**The defect formation energy, outward shift of the neighbours and maximum shift of a host atom of point defects in crystals that contain gallium**

What follows is a table of 11 point defects in crystals that contain gallium. The defect formation energy, outward shift of the neighbours and maximum shift of a host atom given for each were calculated in MACE with MACE-MPA-0+D3(BJ).

```
crystal	crystal structure	defect	defect formation energy (eV)	mean outward shift of neighbours (Å)	max. shift of a host atom (Å)
Al2GaAs3	I-4m2	Al-on-Ga antisite, cell of 30 atoms	-0.21	-0.01	0.01
Ga3InSe2S2	P3m1	Se-on-S antisite (next to 3 In), cell of 32 atoms	0.25	0.02	0.02
Ga4TeSeS2	–	S-on-Se antisite, sheet, cell of 32 atoms	-0.24	-0.03	0.04
YAl2GaN4	P3m1	N vacancy (next to 1 Al), cell of 31 atoms	3.33	0.04	0.09
GaIn3N4	P3m1	N vacancy (site 4 of 4), cell of 31 atoms	1.20	-0.13	0.15
AlGaIn2O6	P-6m2	Al-on-In antisite, cell of 30 atoms	-2.85	-0.20	0.20
GaIn4As5	R3m	In vacancy (site 2 of 4), cell of 29 atoms	2.31	-0.40	0.43
GaInSbP	Pmm2	Ga vacancy, cell of 31 atoms	1.50	-0.30	0.53
Al3Ga2InAs6	Pm	As vacancy (site 5 of 6), cell of 23 atoms	1.99	-0.41	0.63
Al2GaAs2P	P3m1	As vacancy (next to 3 Al and 1 Ga), +1.5% biaxial strain in the (0001) plane, cell of 23 atoms	3.41	-0.30	0.66
Ga3Te2Se	–	Ga vacancy (site 6 of 6), sheet, cell of 35 atoms	1.57	-0.23	0.83
```

The maximum shift of a host atom spans a range from 0.01 Å for the Al-on-Ga antisite in Al2GaAs3 up to 0.83 Å for the Ga vacancy in Ga3Te2Se. On the whole, the outward shift of the neighbours is smaller where the maximum shift of a host atom is larger. This is a tendency, not a strict law. The tendency does not hold for the Ga vacancy in Ga3Te2Se and the In vacancy in GaIn4As5. Here the crystal with the larger maximum shift of a host atom, the Ga vacancy in Ga3Te2Se (0.83 Å against 0.43 Å), has the larger outward shift of the neighbours: -0.23 Å against -0.40 Å.

The energies below are for neutral defects, with the pure elements serving as the source and sink of atoms.